The effective hole mass and band gap below were calculated for 10 crystals of space group Pm with PBEsol, using GPAW 26.7.0. All crystal structures had been relaxed with another method, r2SCAN, before these runs. Unlike the other columns, the mean atomic mass is taken from the formula.

```
crystal	hole mass (mₑ)	band gap (eV)	mean atomic mass (u)
Ta3VO10	3.058	1.3	53.84
Si4GeSnN8	1.290	2.8	29.70
ZnCd3S4	0.351	1.1	66.36
Zn4TeSeS2	0.272	0.6	66.53
ZnCdSeS	0.231	0.8	72.21
AlIn3P4	0.216	1.1	61.92
Al4Sb2AsP	0.209	0.4	57.17
Zn7HgTe7Se	0.183	0.5	101.90
ZnCd3Se4	0.182	0.6	89.81
ZnCd3Te4	0.180	0.6	114.13
```

A larger effective hole mass tends to go with a lower mean atomic mass. One exception is Zn4TeSeS2 compared with Al4Sb2AsP: a larger effective hole mass (0.272 mₑ against 0.209 mₑ), but a higher mean atomic mass (66.53 u against 57.17 u). Crystals that contain zinc (6 in the table) average 0.233 mₑ in effective hole mass, the rest 1.193 mₑ. Down the group, the effective hole mass falls step by step: ZnCd3S4 0.351 mₑ, ZnCd3Se4 0.182 mₑ, ZnCd3Te4 0.180 mₑ. The effective hole mass ranges from 0.180 mₑ for ZnCd3Te4 to 3.058 mₑ for Ta3VO10.